Here are 18 crystals of space group Pmm2 that contain phosphorus with their lattice parameter a, estimated Vickers hardness, minimum optical phonon frequency and bulk modulus. None of these numbers were measured. They come from PET-OMat-S calculations run in UPET 0.3.1.

| crystal | a (Å) | estimated Vickers hardness (GPa) | min. optical phonon at Γ (cm⁻¹) | bulk modulus (GPa) |
|---|---|---|---|---|
| In6Sb5P | 4.61 | 3.00 | 27 | 39.47 |
| In4Sb2AsP | 4.49 | 3.25 | 34 | 43.03 |
| Ga6Sb5P | 4.32 | 4.55 | 43 | 47.24 |
| Al6Sb5P | 4.32 | 4.54 | 49 | 52.10 |
| GaIn3SbP3 | 4.23 | 4.18 | 42 | 52.72 |
| In4SbP2N | 4.08 | 4.14 | 40 | 56.48 |
| AlGaSbP | 4.13 | 5.37 | 75 | 58.98 |
| GaInAsP | 4.11 | 5.06 | 69 | 59.06 |
| AlInAsP | 4.11 | 5.19 | 79 | 63.32 |
| Al8As7P | 4.03 | 6.10 | 70 | 69.13 |
| Ga6As4PN | 3.90 | 6.48 | 56 | 69.25 |
| Al4As3P | 4.01 | 6.20 | 87 | 70.80 |
| AlGaInP3 | 3.99 | 6.16 | 54 | 71.90 |
| Al3Ga3As2P4 | 3.95 | 6.74 | 60 | 73.00 |
| AlBSbP | 3.46 | 3.39 | 124 | 79.38 |
| AlGa3P3N | 3.70 | 8.61 | 85 | 90.50 |
| GaBAsP | 3.59 | 9.74 | 130 | 98.45 |
| B3AsP2 | 3.28 | 20.67 | 145 | 141.28 |

B3AsP2 has the highest bulk modulus in the table, at 141.28 GPa. In6Sb5P has the lowest, at 39.47 GPa. As a rule, the bulk modulus goes down as the lattice parameter a goes up. It is a tendency, not a law.

Not every crystal fits. AlGaInP3 has a larger lattice parameter a than Ga6As4PN, 3.99 Å against 3.90 Å. Yet its bulk modulus is higher, 71.90 GPa against 69.25 GPa. Group the crystals by whether they contain boron. The 3 that do have a mean bulk modulus of 106.37 GPa. The others have 61.13 GPa. Not every crystal here may be possible to make. Calculations of this kind cannot settle that, and some of these crystals exist only on paper.